The table below lists the volume per atom and elastic constant C12 of 14 crystals that contain silicon, calculated with PET-OMat-S in UPET 0.3.1. These calculations say nothing about whether each crystal can actually be made. Some exist only on paper.

| crystal | volume per atom (Å³) | C12 (GPa) |
|---|---|---|
| HfW2Si3Ge3 (I4mm) | 15.3 | 136 |
| Si3Ge5Sn3C (P3m1) | 23.5 | 35 |
| Si11C (R3) | 18.3 | 55 |
| CoPd2Si6 (I4/mmm) | 15.0 | 79 |
| ZnCu2SiSe4 (I-4) | 21.8 | 49 |
| Ti2TaSiC4 (P3m1) | 12.9 | 125 |
| ZrCo6SiGe5 (P6mm) | 13.1 | 94 |
| Mn2CdSi (P4/mmm) | 14.0 | 68 |
| Si3P4 (P31c) | 20.6 | 42 |
| CoNiRuSi6 (I4mm) | 13.8 | 105 |
| SiPb3Se (P3m1) | 31.0 | 25 |
| CoPdSi (half-Heusler) | 13.9 | 104 |
| VAlSiC (R3m) | 12.0 | 93 |
| FeCoSi (P-3m1) | 10.9 | 156 |

Where the volume per atom is larger, the elastic constant C12 is usually lower. An exception is HfW2Si3Ge3: its volume per atom is larger than that of VAlSiC (15.3 Å³ against 12.0 Å³), yet its elastic constant C12 is higher (136 GPa against 93 GPa). Take the 5 crystals that contain cobalt. Their mean volume per atom is 13.3 Å³, against 18.8 Å³ for the others.